Each row holds one of 11 crystals of space group P4/mmm that contain sulfur, together with its elastic constant C12, lattice parameter c and transverse speed of sound. The values come from r2SCAN calculations run in VASP 6.6.1.

| crystal | C12 (GPa) | c (Å) | transverse speed of sound (km/s) |
|---|---|---|---|
| Pb2TeS | 49.0 | 6.29 | 1.930 |
| Sn2TeS | 51.1 | 6.13 | 2.251 |
| SrCaS2 | 43.3 | 5.89 | 3.509 |
| Cd2TeS | 49.7 | 5.79 | 2.161 |
| Ge2TeS | 54.4 | 5.72 | 2.870 |
| GeSnS2 | 64.3 | 5.62 | 2.722 |
| CdHgS2 | 57.2 | 5.51 | 1.888 |
| ZrSF2 | 11.2 | 4.88 | 3.727 |
| HfSF2 | 12.7 | 4.82 | 3.147 |
| SnSF2 | 8.0 | 4.74 | 3.159 |
| TiSF2 | 15.6 | 4.62 | 4.466 |

The highest elastic constant C12 in the table belongs to GeSnS2, at 64.3 GPa, and the lowest to SnSF2, at 8.0 GPa. Across the table, a lower transverse speed of sound is mostly found in crystals whose elastic constant C12 is higher.

Not every pair follows this. Ge2TeS has a higher elastic constant C12 than Pb2TeS, 54.4 GPa against 49.0 GPa, yet its transverse speed of sound is higher: 2.870 km/s against 1.930 km/s. In the comparison of TiSF2 with SnSF2, the tendency breaks down as well. The elastic constant C12 is higher for TiSF2 (15.6 GPa) than for SnSF2 (8.0 GPa), but the transverse speed of sound of TiSF2, 4.466 km/s, is higher than the 3.159 km/s found for SnSF2.